**Lattice parameter c and lattice parameter b of crystals of space group P-1 that contain sulfur**

The lattice parameter c and lattice parameter b given here for 6 crystals of space group P-1 that contain sulfur were obtained by calculation, using PBEsol as implemented in GPAW.

```
crystal,c (Å),b (Å)
Pb8Te6SeS,8.926,8.924
Na3Y3Se2S4,7.071,6.898
KMoS2,7.475,6.884
Fe2SbAsS2,5.838,5.834
Pd3PtSe4S4,7.660,5.690
PdPt3Se4S4,8.130,5.656
```

Pb8Te6SeS has the largest lattice parameter c in this set, 8.926 Å, while Fe2SbAsS2 has the smallest, 5.838 Å. Comparing the lattice parameter c with the lattice parameter b across the table, no clear pattern appears.

Some of these crystals exist only on paper, and calculations of this kind do not show which of them can be made.